# Computed defect formation energy, maximum shift of a host atom, outward shift of the neighbours and density of states near the Fermi level of selected molybdenum vacancies

This section collects defect formation energy, maximum shift of a host atom, outward shift of the neighbours and density of states near the Fermi level for 12 molybdenum vacancies. All values are my own r2SCAN results from VASP 6.6.1.

```
crystal	crystal structure	defect	defect formation energy (eV)	max. shift of a host atom (Å)	mean outward shift of neighbours (Å)	DOS within 0.4 eV of the Fermi level (states/eV per atom)
TiTaAl12Mo2	I4/mmm	Mo vacancy, cell of 31 atoms	1.7	0.102	0.0	0.25
TaWMo2C4	P3m1	Mo vacancy (site 2 of 2), cell of 31 atoms	5.7	0.133	0.1	0.31
TiMoC2	R-3m	Mo vacancy, cell of 27 atoms	4.0	0.084	0.0	0.32
TaWMo2P4	Amm2	Mo vacancy (site 2 of 2), cell of 23 atoms	2.3	0.062	0.0	0.33
BaMoO3	cubic perovskite	Mo vacancy, cell of 34 atoms	1.0	0.215	0.2	0.35
WMo3N4	P-6m2	Mo vacancy (site 2 of 2), cell of 31 atoms	-0.3	0.103	0.0	0.37
WMo7N8	Cm	Mo vacancy (site 5 of 5), cell of 31 atoms	0.9	0.136	0.0	0.37
Hf2Mo2C3	R3m	Mo vacancy (6-fold site), cell of 27 atoms	4.8	0.092	0.1	0.45
NbMoC2	Pmm2	Mo vacancy, cell of 31 atoms	4.8	0.213	0.2	0.47
TaW6Mo	R-3m	Mo vacancy, cell of 31 atoms	4.3	0.042	0.0	0.47
WMo	CsCl type	Mo vacancy, cell of 31 atoms	3.6	0.028	0.0	0.47
TaMo	R-3m	Mo vacancy (next to 6 Mo and 2 Ta), cell of 31 atoms	4.1	0.090	0.0	0.82
```

The density of states near the Fermi level ranges from 0.25 states/eV per atom for the Mo vacancy in TiTaAl12Mo2 to 0.82 states/eV per atom for the Mo vacancy in TaMo. The maximum shift of a host atom and the density of states near the Fermi level do not follow each other in any clear way here.

I treat the defects as neutral and give their energies for atoms exchanged with the pure elements.